## Crystals of space group P2/m: density, volume per atom and effective electron mass

We calculated the density, volume per atom and effective electron mass of 10 crystals of space group P2/m with PBEsol, using VASP, and the results are listed below.

```
crystal     density (g/cm³)  volume per atom (Å³)  electron mass (mₑ)
YAl5N6                4.548                   9.4               0.414
YSc2InN4              5.890                  12.3               0.266
HfGe2SnO8             7.270                  10.9               0.261
CaY2Se4               4.620                  27.4               0.386
LiGaSeS               4.448                  17.5               0.514
BaCaMg4Sb4            4.240                  29.8               0.287
ScAl2In3N6            6.609                  11.0               0.179
HfGeSn2O8             7.392                  11.5               0.248
Zr3SiO8               5.161                  11.5               0.684
NaLaZn4P4             4.768                  19.1               0.273
```

If you compare pairs of crystals, the one with the larger effective electron mass mostly has the lower density. Compare Zr3SiO8 with BaCaMg4Sb4: Zr3SiO8 has a larger effective electron mass (0.684 mₑ versus 0.287 mₑ), and still its density of 5.161 g/cm³ is higher than the 4.240 g/cm³ of BaCaMg4Sb4. Compare YSc2InN4 and HfGe2SnO8. Their effective electron mass is close (0.266 mₑ versus 0.261 mₑ), while their density is not (5.890 g/cm³ versus 7.270 g/cm³).

These results say nothing about whether each crystal can be made. A few of them exist only on paper.